### The surface energy, ionisation energy, minimum direct gap and electron affinity of films that contain aluminium

The table lists the surface energy, ionisation energy, minimum direct gap and electron affinity of 14 films that contain aluminium. All values were calculated with PBE in VASP 6.6.1.

```
crystal             crystal structure    film  surface energy (J/m²)  ionisation energy (eV)  minimum direct gap (eV)  electron affinity (eV)
Al2CS(11-20)                     R-3m   9.6 Å                    1.4                   4.742                      0.5                     4.6
Al3Ga2As2P3(11-20)                R3m   5.9 Å                    0.8                   5.436                      0.5                     5.0
Al2InAs3(010)                    Imm2   6.2 Å                    0.7                   5.170                      0.8                     4.9
AlGa2Sb2As(11-20)                P3m1   8.6 Å                    0.5                   4.768                      0.9                     3.9
Al2CuAgO4(11-20)                P-6m2   7.3 Å                    1.2                   4.636                      1.0                     3.6
Al3Sb2P(100)                    I-4m2   4.2 Å                    0.5                   4.979                      1.2                     3.8
AlGaIn2Sb4(11-20)                 R3m   4.6 Å                    0.3                   4.901                      1.3                     3.8
Ga3AlN4(11-20)                   P3m1   4.8 Å                    1.9                   5.506                      1.3                     4.2
YScAlN3(11-20)                   P3m1   9.6 Å                    1.8                   3.188                      1.3                     2.1
Al3B2As3P2(11-20)                 R3m   3.7 Å                    0.5                   5.529                      1.6                     3.9
AlGaInP3(010)                    Imm2   4.0 Å                    0.6                   5.514                      1.7                     3.8
Al4GaP5(100)                    I-4m2   7.8 Å                    0.9                   5.684                      1.8                     4.3
Al4SiO8(001)                     C2/m   7.4 Å                    1.5                   6.511                      2.3                     4.2
Al3PN2(110)                    Cmc2_1  15.1 Å                    1.2                   5.659                      2.6                     3.3
```

In most cases, a larger minimum direct gap goes with a higher ionisation energy. Exceptions may occur. Against this tendency, the ionisation energy of YScAlN3(11-20) (3.188 eV) is lower than that of Al3Ga2As2P3(11-20) (5.436 eV), although YScAlN3(11-20) has a larger minimum direct gap (1.3 eV against 0.5 eV).